The entries of the following table give the minimum direct gap and transverse speed of sound of 6 crystals that contain carbon, as computed with PBE in the unnamed plane-wave code.

| crystal | structure | minimum direct gap (eV) | transverse speed of sound (km/s) |
|---|---|---|---|
| GeC2O6 | C2 | 4.507 | 4.4 |
| MnCO3 | R-3c | 2.458 | 3.4 |
| SnCO4 | P2_1 | 1.827 | 2.8 |
| SnC7 | P-43m | 1.442 | 6.1 |
| Si4SnC5 | I-4m2 | 1.232 | 6.0 |
| Si5GeC4 | I-4 | 1.048 | 6.3 |

The transverse speed of sound ranges from 2.8 km/s for SnCO4 to 6.3 km/s for Si5GeC4. Sorting the crystals by minimum direct gap reveals a general tendency for the transverse speed of sound to be lower where the minimum direct gap is larger. A counterexample is provided by GeC2O6, whose minimum direct gap of 4.507 eV is larger than the 1.827 eV of SnCO4, while its transverse speed of sound of 4.4 km/s is higher than that of SnCO4, which is 2.8 km/s.